**Calculated change in volume per atom and density of states near the Fermi level of point defects in crystals that contain germanium**

This table summarizes change in volume per atom and density of states near the Fermi level of 8 point defects in crystals that contain germanium, as computed at the PBEsol level with GPAW.

| crystal | crystal structure | defect | change in volume (%) | DOS within 0.4 eV of the Fermi level (states/eV per atom) |
|---|---|---|---|---|
| MoGe2 | Pnma | 25% W | 0.2 | 0.1 |
| Ge | R-3 | 3.12% Sn | 1.4 | 0.2 |
| Si5Ge2C3 | Cm | 10% Ga | 0.5 | 0.1 |
| W4Si5Ge3 | Amm2 | 5% Al | 0.3 | 0.2 |
| WSiGe | I4mm | 11.1% Ta | 0.7 | 0.2 |
| Si2Ge3Pb | Cm | 12.5% Al | 0.4 | 0.1 |
| W3Si5Ge | Fmm2 | As-doped, cell of 27 atoms | 0.9 | 0.2 |
| Ti2Zn3Ge3 | C2/m | 16.7% Ga | 0.1 | 0.4 |

Across the set, change in volume per atom spans 0.1 % (Ti2Zn3Ge3 with 16.7% Ga) to 1.4 % (Ge with 3.12% Sn). We see no systematic dependence of density of states near the Fermi level on change in volume per atom here.